### Computed band gap and formation energy in a set of crystals that contain sulfur

This table holds calculated band gap and formation energy for 9 crystals that contain sulfur. The method was PBEsol, and the program VASP 6.6.1. The mean atomic mass in the table is not a result of the calculations. It follows directly from the chemical formula.

```
crystal     structure  band gap (eV)  mean atomic mass (u)  formation energy (eV/atom)
HgS            P3_121          0.000                   116                       -0.06
HgPb2S3          P3m1          0.351                   119                       -0.26
ZnCdHg2S4        P3m1          0.258                    88                       -0.41
AlCuTeS           P-4          1.087                    63                       -0.51
HfGeS4         I4_1/a          0.000                    63                       -0.85
Si2CSO             Cc          2.659                    23                       -0.87
Li2NbVS6          R-3          0.000                    35                       -0.88
Mg3Hg2SeS4        R3m          0.214                    68                       -0.89
Sr3Ru2S7         C2/m          0.000                    57                       -1.08
```

As a tendency, the crystals whose mean atomic mass is higher also show a higher formation energy. Against the tendency, Mg3Hg2SeS4 shows a higher mean atomic mass than Si2CSO (68 u against 23 u) together with a lower formation energy (-0.89 eV/atom against -0.87 eV/atom). Among these crystals the formation energy is highest for HgS (-0.06 eV/atom) and lowest for Sr3Ru2S7 (-1.08 eV/atom).